### Minimum direct gap and mean nearest-neighbour distance of crystals of space group Pmm2, calculated

Calculated values of minimum direct gap and mean nearest-neighbour distance follow for 12 crystals of space group Pmm2. Method: PBE. Program: VASP 6.6.1. Unlike the other columns, mean atomic mass is not a calculated value. It is set by the formula.

| crystal | minimum direct gap (eV) | mean nearest-neighbour distance (Å) | mean atomic mass (u) |
|---|---|---|---|
| LuSc6AlN8 | 0.16 | 2.223 | 36.5 |
| Al2In2Sb3P | 0.16 | 2.619 | 85.0 |
| Pb4Te2SeS | 0.45 | 3.087 | 149.4 |
| CdPb3Te3S | 0.93 | 2.864 | 143.6 |
| Al7GaAs4P4 | 1.28 | 2.417 | 42.6 |
| Al2InP3 | 1.60 | 2.413 | 43.6 |
| Zr2HfSiO8 | 1.63 | 1.990 | 43.1 |
| BC2N | 1.88 | 1.552 | 12.2 |
| ZrHf2SnO8 | 2.44 | 2.059 | 57.9 |
| Cs2TaNbO6 | 2.68 | 2.130 | 63.6 |
| Zr3TiO8 | 2.75 | 2.004 | 37.5 |
| HfTi3O8 | 3.04 | 1.895 | 37.5 |

The mean nearest-neighbour distance of Pb4Te2SeS is the largest in the set (3.087 Å). The mean nearest-neighbour distance of BC2N is the smallest (1.552 Å). The trend is positive. Crystals whose mean nearest-neighbour distance is larger usually show a higher mean atomic mass.

LuSc6AlN8 and Zr2HfSiO8 do not fit. With 2.223 Å against 1.990 Å, LuSc6AlN8 has the larger mean nearest-neighbour distance. Its mean atomic mass, 36.5 u, is nonetheless lower than that of Zr2HfSiO8, 43.1 u. Compare also Al7GaAs4P4 with ZrHf2SnO8. The mean nearest-neighbour distance is larger for Al7GaAs4P4 (2.417 Å) than for ZrHf2SnO8 (2.059 Å). The mean atomic mass does not follow. It is lower for Al7GaAs4P4 (42.6 u) than for ZrHf2SnO8 (57.9 u).